**Crystals of space group I4/mmm compared by Fermi velocity and basal-plane product of resistivity and mean free path**

The table below lists the Fermi velocity and basal-plane product of resistivity and mean free path of 11 crystals of space group I4/mmm, calculated with PBEsol in the unnamed plane-wave code.

```
crystal	mean Fermi velocity (×10⁵ m/s)	basal-plane product of resistivity and mean free path (×10⁻¹⁶ Ω m²)
RbS2	2.56	33.044
RbSe2	2.90	35.760
AuPt2	3.63	5.864
Ta2CuIr	4.49	8.456
Nb2V	3.98	4.148
RbO2	1.09	22.598
Si3Sn	13.44	3.960
NbRe2	6.33	5.362
CsN2	3.82	24.688
Ta2AlRu	4.08	6.900
HfAu2	3.02	19.858
```

As a rule, the basal-plane product of resistivity and mean free path goes down as the Fermi velocity goes up, though not in every case. RbSe2 and RbO2 go against this: RbSe2 has a Fermi velocity of 2.90 ×10⁵ m/s and RbO2 one of 1.09 ×10⁵ m/s, but the basal-plane product of resistivity and mean free path is 35.760 ×10⁻¹⁶ Ω m² for RbSe2 and 22.598 ×10⁻¹⁶ Ω m² for RbO2, so that of RbSe2 is larger.

Averaged over the 3 crystals that contain rubidium, the Fermi velocity is 2.18 ×10⁵ m/s. For the rest it is 5.35 ×10⁵ m/s. In the series RbO2 1.09 ×10⁵ m/s, RbS2 2.56 ×10⁵ m/s, RbSe2 2.90 ×10⁵ m/s, only one element changes, moving down its group, and the Fermi velocity goes up at every step.